Calculated density and mean nearest-neighbour distance of crystals that contain iron

The following table summarizes the density and mean nearest-neighbour distance of 13 crystals that contain iron, as calculated with MACE at the MACE-MPA-0 level. Unlike the other columns, the mean atomic mass is determined by the composition alone and was not calculated.

| crystal | structure | density (g/cm³) | mean atomic mass (u) | mean nearest-neighbour distance (Å) |
|---|---|---|---|---|
| Fe2NiPt5 | I4/mmm | 16.47 | 143.2 | 2.728 |
| InFeAgPd | F-43m | 9.50 | 96.2 | 2.795 |
| FeAg3 | Fm-3m | 9.35 | 94.9 | 2.797 |
| FeCo2Pt | Pmm2 | 12.10 | 92.2 | 2.543 |
| Ti4FeNiIr2 | R-3m | 9.95 | 86.3 | 2.628 |
| SrFePdGe2 | I-4m2 | 6.77 | 79.0 | 2.645 |
| TaFePb2O6 | Pmna | 9.35 | 74.7 | 2.129 |
| FeCo3 | Fm-3m | 8.46 | 58.2 | 2.457 |
| LiFe6Ge4 | R-3m | 7.35 | 57.5 | 2.470 |
| FeNi | P4/nmm | 8.25 | 57.3 | 2.481 |
| CrFeCoNi | Pmm2 | 8.39 | 56.4 | 2.471 |
| FeCuRh4S8 | F-43m | 5.66 | 56.3 | 2.247 |
| AlFeCoNi | P4mm | 7.02 | 50.1 | 2.464 |

Crystals with a higher mean atomic mass tend to have a larger mean nearest-neighbour distance as well. This tendency does not hold for TaFePb2O6 and CrFeCoNi. Although TaFePb2O6 has the higher mean atomic mass of the two (74.7 u against 56.4 u), its mean nearest-neighbour distance, 2.129 Å, is smaller than that of CrFeCoNi, 2.471 Å. Among the crystals considered, FeAg3 has the largest mean nearest-neighbour distance, at 2.797 Å, while the smallest mean nearest-neighbour distance, 2.129 Å, is obtained for TaFePb2O6.

It should be kept in mind that such calculations give no indication of whether every one of these crystals can be synthesized. Some are known only on paper.